**Table of Young's modulus and Debye temperature for crystals that contain phosphorus**

For 8 crystals that contain phosphorus, Young's modulus and Debye temperature were calculated with PET-MAD-S 1.6+D3(BJ) using UPET. The results are listed below.

| crystal | Young's modulus (GPa) | elastic Debye temperature (K) |
|---|---|---|
| Al2In2SbAs2P (Pm) | 78.3 | 285.94 |
| Al4In3As2P5 (Cm) | 96.4 | 362.43 |
| Ga4SbAs2P (Cm) | 99.4 | 320.88 |
| Ga5Sb2P3 (R3m) | 99.5 | 329.94 |
| GaP (zinc blende) | 125.3 | 422.25 |
| GaP (wurtzite) | 127.1 | 425.24 |
| Al2BAsP2 (P3m1) | 143.0 | 543.64 |
| Al2GaB3P6 (Cm) | 185.8 | 664.91 |

Crystals with a higher Debye temperature mostly have a higher Young's modulus as well. Compare Al4In3As2P5 and Ga4SbAs2P: Al4In3As2P5 has the higher Debye temperature (362.43 K, 320.88 K), yet its Young's modulus of 96.4 GPa is lower than that of Ga4SbAs2P, 99.4 GPa. At the top of the Debye temperature range is Al2GaB3P6 with 664.91 K. At the bottom is Al2In2SbAs2P with 285.94 K. The 3 entries that contain antimony have an average Debye temperature of 312.25 K, compared with 483.69 K for all other entries.

These calculations do not show whether all of these crystals can be made. Some exist only on paper.